Crystals of space group R-3m that contain carbon: formation energy, lattice parameter c, density of states at the Fermi level and Fermi velocity

The table lists the formation energy, lattice parameter c, density of states at the Fermi level and Fermi velocity of 8 crystals of space group R-3m that contain carbon, calculated with PBEsol in VASP 6.6.1.

| crystal | formation energy (eV/atom) | c (Å) | DOS at the Fermi level (states/eV per atom) | mean Fermi velocity (×10⁵ m/s) |
|---|---|---|---|---|
| ErZrC2 | -0.416 | 16.73 | 1.87 | 1.27 |
| ErVC2 | -0.258 | 15.93 | 1.76 | 1.01 |
| ErNbC2 | -0.473 | 16.44 | 1.75 | 0.96 |
| Tl2CS | 0.908 | 18.97 | 0.56 | 6.33 |
| Ga2CS | 0.254 | 16.83 | 0.32 | 6.50 |
| LaNbC2 | -0.184 | 17.87 | 0.26 | 4.47 |
| In2CS | 0.378 | 18.27 | 0.25 | 6.00 |
| YNbC2 | -0.511 | 16.63 | 0.18 | 5.12 |

Ga2CS has the highest Fermi velocity in the table, 6.50 ×10⁵ m/s, and ErNbC2 the lowest, 0.96 ×10⁵ m/s. The table shows a tendency for the Fermi velocity to increase with the lattice parameter c.

Compare In2CS with Ga2CS: In2CS has the larger lattice parameter c (18.27 Å versus 16.83 Å) but the lower Fermi velocity (6.00 ×10⁵ m/s versus 6.50 ×10⁵ m/s). Averaged over the 3 crystals that contain erbium, the Fermi velocity is 1.08 ×10⁵ m/s. The remaining crystals average 5.68 ×10⁵ m/s.